For 9 crystals that contain carbon we calculated the band gap and refractive index with r2SCAN+D3(BJ), using the unnamed plane-wave code. The results are collected in the table below. The structures were not relaxed in this step but had already been optimised with r2SCAN.

| crystal | structure | band gap (eV) | long-wavelength refractive index |
|---|---|---|---|
| La4C4SO3 | Cm | 2.86 | 2.142 |
| LaCS | C2/m | 2.01 | 2.422 |
| LiC | Immm | 3.75 | 1.772 |
| SiC | R3m | 2.39 | 2.572 |
| NaLiC2 | Imm2 | 3.80 | 1.646 |
| LaCO | C2/m | 3.39 | 2.083 |
| La4C4S3O | Cm | 2.28 | 2.308 |
| NaC | Immm | 3.79 | 1.588 |
| La2C2SO | Cm | 2.47 | 2.196 |

A larger band gap is, on the whole, accompanied by a lower refractive index. SiC and LaCS depart from this pattern: with 2.39 eV against 2.01 eV, SiC has the larger band gap, yet its refractive index of 2.572 is higher than the 2.422 found for LaCS.